We ran PET-OMAD-S calculations in UPET for 11 crystals that contain selenium. The table gives the resulting volume per atom and shear modulus for each of them.

```json
[
  {"crystal": "RuTeSe", "structure": "Pmn2_1", "volume per atom (Å³)": 20.3, "shear modulus (GPa)": 61},
  {"crystal": "MgCdSe2", "structure": "R-3m", "volume per atom (Å³)": 21.4, "shear modulus (GPa)": 34},
  {"crystal": "Zn2HgSeS2", "structure": "Imm2", "volume per atom (Å³)": 22.0, "shear modulus (GPa)": 25},
  {"crystal": "CdSnTeSe", "structure": "P4/mmm", "volume per atom (Å³)": 26.6, "shear modulus (GPa)": 25},
  {"crystal": "Pb3SeS2", "structure": "Immm", "volume per atom (Å³)": 26.6, "shear modulus (GPa)": 24},
  {"crystal": "Zn7HgTe2Se6", "structure": "Amm2", "volume per atom (Å³)": 24.5, "shear modulus (GPa)": 24},
  {"crystal": "ScPb3Se4", "structure": "Pm-3m", "volume per atom (Å³)": 26.4, "shear modulus (GPa)": 22},
  {"crystal": "Ga2Se3", "structure": "R-3c", "volume per atom (Å³)": 21.3, "shear modulus (GPa)": 16},
  {"crystal": "ZnHgTeSe", "structure": "R3m", "volume per atom (Å³)": 28.3, "shear modulus (GPa)": 16},
  {"crystal": "HfHg2Se4", "structure": "I-4", "volume per atom (Å³)": 28.0, "shear modulus (GPa)": 11},
  {"crystal": "BiSb3Te5Se", "structure": "Imm2", "volume per atom (Å³)": 30.1, "shear modulus (GPa)": 10}
]
```

At the top of the range, the volume per atom of BiSb3Te5Se is largest, at 30.1 Å³. At the bottom sits RuTeSe, with 20.3 Å³. The shear modulus and the volume per atom pull in opposite directions. A higher shear modulus usually means a smaller volume per atom. Not every crystal fits, though. CdSnTeSe has a shear modulus of 25 GPa against 16 GPa for Ga2Se3, but its volume per atom, at 26.6 Å³, is larger than the 21.3 Å³ of Ga2Se3.